## Net spin moment per atom and band gap of crystals that contain bismuth: calculated values

The table lists the net spin moment per atom and band gap of 7 crystals that contain bismuth, as calculated with r2SCAN in VASP. Prior to these calculations, all structures were relaxed with PBE+D3(BJ). The values of mean atomic mass were obtained from the formula, not from the calculations.

| crystal | structure | net moment per atom (μB) | band gap (eV) | mean atomic mass (u) |
|---|---|---|---|---|
| VBiTe4 | P-6m2 | 0.185 | 0.00 | 128 |
| MnBiSbTe4 | R3m | 0.714 | 0.29 | 128 |
| PrBiTe2Cl2 | P4mm | 0.333 | 0.48 | 113 |
| VBiTe2Se2 | P2/m | 0.000 | 0.00 | 112 |
| PrBiSe2Cl2 | P4mm | 0.333 | 0.90 | 96 |
| VBiSe4 | P-6m2 | 0.176 | 0.00 | 96 |
| VBiS4 | P-6m2 | 0.163 | 0.00 | 65 |

- A tendency is seen for the net spin moment per atom to rise with the band gap: a larger band gap mostly goes with a larger net spin moment per atom.
- This tendency is not followed by PrBiSe2Cl2 and MnBiSbTe4. Although PrBiSe2Cl2 has the larger band gap (0.90 eV, compared with 0.29 eV for MnBiSbTe4), its net spin moment per atom of 0.333 μB is smaller than the 0.714 μB of MnBiSbTe4.
- The net spin moment per atom is seen to rise at every step of the series VBiS4 0.163 μB, VBiSe4 0.176 μB, VBiTe4 0.185 μB, in which a single element is replaced by the next one down its group.